**Crystals of the CsCl type: density, lattice parameter a and density of states near the Fermi level**

Listed here are 10 crystals of the CsCl type with their density, lattice parameter a and density of states near the Fermi level, calculated at the rev-vdW-DF2 level using CP2K 2026.2.

```
crystal  density (g/cm³)  a (Å)  DOS within 0.2 eV of the Fermi level (states/eV per atom)
YZn                 5.68   3.56                                                      1.151
ZrRu                9.19   3.26                                                      0.321
InSn                6.82   3.85                                                      0.551
GaRu               10.22   3.03                                                      0.963
ZrZn                7.08   3.32                                                      0.291
NbRu               10.11   3.17                                                      1.595
ScAl                3.13   3.37                                                      0.422
CdPd               10.42   3.27                                                      0.410
TiRu                8.54   3.07                                                      0.262
ScZn                4.95   3.33                                                      0.992
```

The table shows a general trend of lower densities in crystals with larger lattice parameters a. Compared with TiRu, CdPd has a larger lattice parameter a, 3.27 Å against 3.07 Å. Its density, however, is higher: 10.42 g/cm³ for CdPd and 8.54 g/cm³ for TiRu.

InSn and ScAl also depart from the tendency. Although the lattice parameter a of InSn is larger, at 3.85 Å compared with 3.37 Å for ScAl, its density (6.82 g/cm³) is higher than that of ScAl (3.13 g/cm³). CdPd has the highest density in the table, at 10.42 g/cm³, while ScAl has the lowest, at 3.13 g/cm³. Of the crystals in the table, 4 contain ruthenium. Their mean density is 9.52 g/cm³, compared with 6.35 g/cm³ for the remaining ones.